**Calculated maximum gap near the Fermi level and maximum atomic spin moment of point defects in crystals that contain oxygen**

The table lists 7 point defects in crystals that contain oxygen with their maximum gap near the Fermi level and maximum atomic spin moment. All values were calculated with r2SCAN+rVV10 in VASP. The structures used here come from an earlier relaxation with r2SCAN.

| crystal | crystal structure | defect | max. gap near the Fermi level (eV) | max. spin moment of an atom (μB) |
|---|---|---|---|---|
| YClO | P4/nmm | Li interstitial, cell of 25 atoms | 4.67 | 0.106 |
| ScAsO4 | I4_1/amd | 16.7% Si | 4.25 | 0.191 |
| SiO2 | I-42d | Si vacancy, cell of 23 atoms | 3.93 | 0.741 |
| K3NbO8 | I-42m | K vacancy (8-fold site), cell of 23 atoms | 3.01 | 0.109 |
| Na3BiO4 | P2/c | Zr-doped, cell of 32 atoms | 2.29 | 0.397 |
| CaH2CClO3 | C2/m | Te-doped, cell of 32 atoms | 1.91 | 0.463 |
| HfVO4 | Pmn2_1 | Bi-doped, cell of 24 atoms | 0.61 | 1.025 |

The largest maximum atomic spin moment in the table belongs to Bi-doped HfVO4, at 1.025 μB. The smallest belongs to the Li interstitial in YClO, at 0.106 μB. The maximum atomic spin moment and the maximum gap near the Fermi level tend to move in opposite directions. Where the maximum atomic spin moment is larger, the maximum gap near the Fermi level is mostly smaller. The Si vacancy in SiO2 and Zr-doped Na3BiO4 form an exception. The maximum atomic spin moment of the Si vacancy in SiO2 is 0.741 μB, against 0.397 μB for Zr-doped Na3BiO4. The maximum gap near the Fermi level of the Si vacancy in SiO2 is 3.93 eV, which is larger than the 2.29 eV of Zr-doped Na3BiO4.